**Calculated mean nearest-neighbour distance and density for crystals of space group Pnma that contain oxygen**

Listed below are the mean nearest-neighbour distance and density of 10 crystals of space group Pnma that contain oxygen. The values were calculated with MACE at the MACE-MPA-0 level. The mean atomic mass column is determined by the formula of each crystal, not by the calculations.

\begin{tabular}{lrrr}
\hline
crystal & mean nearest-neighbour distance (Å) & density (g/cm³) & mean atomic mass (u) \\
\hline
LiTaO3 & 1.960 & 7.18 & 47 \\
CdTiO3 & 2.044 & 6.09 & 42 \\
SrHfO3 & 2.185 & 7.51 & 63 \\
ScAlO3 & 1.941 & 4.17 & 24 \\
Ga2SiO5 & 1.722 & 4.39 & 31 \\
YHO2 & 1.505 & 4.10 & 30 \\
BiFeO3 & 2.115 & 8.29 & 63 \\
VCdO3 & 1.993 & 6.25 & 42 \\
CaRuO3 & 2.075 & 5.37 & 38 \\
Zr2N2O & 2.236 & 6.48 & 45 \\
\hline
\end{tabular}

The upper end of the density range is occupied by BiFeO3 (8.29 g/cm³) and the lower end by YHO2 (4.10 g/cm³). Crystals with a higher density tend to show a higher mean atomic mass as well. An exception is provided by ScAlO3 and YHO2: ScAlO3 has the higher density (4.17 g/cm³ against 4.10 g/cm³), yet its mean atomic mass is lower (24 u against 30 u).